## Computed formation energy and volume per atom of crystals that contain arsenic

The formation energy and volume per atom of 14 crystals that contain arsenic were determined by PBEsol calculations in VASP 6.6.1 and are presented below.

```
crystal       structure  formation energy (eV/atom)  volume per atom (Å³)
AlIn5Sb3As3        P3m1                      −0.124                  30.4
ZnPbAsI            Pmm2                      −0.143                  33.3
AlGa2BAs4            Pm                      −0.143                  20.3
InCuAsCl            R3m                      −0.213                  24.7
AlIn5As6           Pmm2                      −0.227                  27.3
AlGaIn2As2P2       Cmm2                      −0.291                  24.0
K3As           P6_3/mmc                      −0.321                  36.5
InPt2As          Pmn2_1                      −0.395                  17.7
BaCr2As2         I4/mmm                      −0.452                  20.9
ScTaAl2As2         F222                      −0.454                  16.7
Co4SbAs3S4           R3                      −0.524                  14.4
ZrHfAs4          Pmn2_1                      −0.870                  18.5
SrPtAs         P6_3/mmc                      −1.000                  23.2
TaAsSe2O2          Cmmm                      −1.034                  17.2
```

- Among the crystals considered, K3As has the largest volume per atom (36.5 Å³), while Co4SbAs3S4 has the smallest (14.4 Å³).
- With some exceptions, the crystals with a higher formation energy also show a larger volume per atom.
- One departure from the trend concerns AlGa2BAs4 and K3As: the formation energy of AlGa2BAs4 is higher (−0.143 eV/atom versus −0.321 eV/atom), yet its volume per atom (20.3 Å³) is smaller than that of K3As (36.5 Å³).